Calculations with LDA in SIESTA gave the maximum atomic spin moment and density of states near the Fermi level of 16 point defects in crystals that contain cobalt. The table shows the results. The geometries come from an earlier relaxation with PBEsol.

| crystal | crystal structure | defect | max. spin moment of an atom (μB) | DOS within 0.4 eV of the Fermi level (states/eV per atom) |
|---|---|---|---|---|
| Fe5Co4Ni | Cmmm | 10% Mn | 2.91 | 0.989 |
| FeCoNiPt | P2/m | 25% Zn | 2.77 | 1.039 |
| Fe4CoNiPt2 | Cm | 25% Ag | 2.71 | 0.944 |
| FeCo2B | Pnma | 12.5% Mn | 2.47 | 1.025 |
| Ba3SrCo4O12 | Pm | 12.5% Fe | 1.86 | 0.432 |
| Sr2CoCu2S2O2 | I4/mmm | Ni-doped, cell of 36 atoms | 1.68 | 0.525 |
| Co5Ir5Ru2 | P3m1 | 20% Pt | 1.67 | 1.218 |
| CoPt | P4/mmm | 25% Ir | 1.61 | 1.395 |
| Co2Ir | P-3m1 | 12.5% Ni, −0.8% biaxial strain in the (0001) plane | 1.60 | 1.163 |
| Co3Ir2 | P-6m2 | 25% Ni | 1.59 | 1.322 |
| AlCo | CsCl type | Ru-doped, cell of 32 atoms | 0.99 | 0.659 |
| Co3NiB2 | Cmmm | 16.7% Pt | 0.75 | 1.057 |
| Al4Co3Ni2Ru3 | P2/m | 16.7% Pd | 0.40 | 1.026 |
| Al2Co | CdI2 type | 12.5% Ga | 0.23 | 0.694 |
| Ti2Al3Co | P4mm | 8.33% Zn | 0.12 | 0.787 |
| TiTaAl3Co3 | P-4m2 | Ti-on-Ta antisite, cell of 32 atoms | 0.01 | 1.037 |

The maximum atomic spin moment and the density of states near the Fermi level show no clear relation in this table. With 1.68 μB and 1.67 μB, Ni-doped Sr2CoCu2S2O2 and Co5Ir5Ru2 with 20% Pt hardly differ in maximum atomic spin moment. In density of states near the Fermi level they clearly do, with 0.525 states/eV per atom and 1.218 states/eV per atom.